Minimum direct gaps of crystals that contain tin

We calculated the minimum direct gaps of 12 crystals that contain tin with LDA in GPAW 26.7.0. The table gives the values. Structural relaxation had been carried out earlier with rVV10, and the relaxed structures were used as given. Unlike the other columns, the mean atomic mass did not come from the calculations. It followed directly from the formula.

\begin{tabular}{lrrr}
\hline
crystal & structure & mean atomic mass (u) & minimum direct gap (eV) \\
\hline
GeSnBi4Te8 & C2/m & 146 & 0.37 \\
SnBiSbTe4 & R3m & 137 & 0.20 \\
Ge3SnI8 & R-3m & 113 & 1.67 \\
Sn4Te2SeS & Pm & 105 & 0.81 \\
GeSnBi4S8 & C2/m & 92 & 0.51 \\
ZrSn3Se8 & P-3m1 & 90 & 0.64 \\
ScGeSnSbSe5 & P3m1 & 84 & 0.70 \\
HfSnSeS3 & P3m1 & 79 & 1.07 \\
GeSnSeS & Pm & 76 & 0.79 \\
Sn3Se2S4 & P-3m1 & 71 & 0.72 \\
SnO & Pmn2\_1 & 67 & 2.03 \\
GeSnF4 & P2\_1 & 45 & 4.00 \\
\hline
\end{tabular}

GeSnF4 gave the largest minimum direct gap of all the crystals listed (4.00 eV), and SnBiSbTe4 gave the smallest minimum direct gap (0.20 eV). On the whole, the mean atomic mass was lower where the minimum direct gap was larger, although the tendency was not strict.

Against this tendency, Ge3SnI8 had a larger minimum direct gap than ScGeSnSbSe5 (1.67 eV against 0.70 eV) but a mean atomic mass that was higher (113 u against 84 u). Among the crystals in the table, 3 contain bismuth. Their mean minimum direct gap came to 0.36 eV, while the remaining crystals averaged 1.38 eV.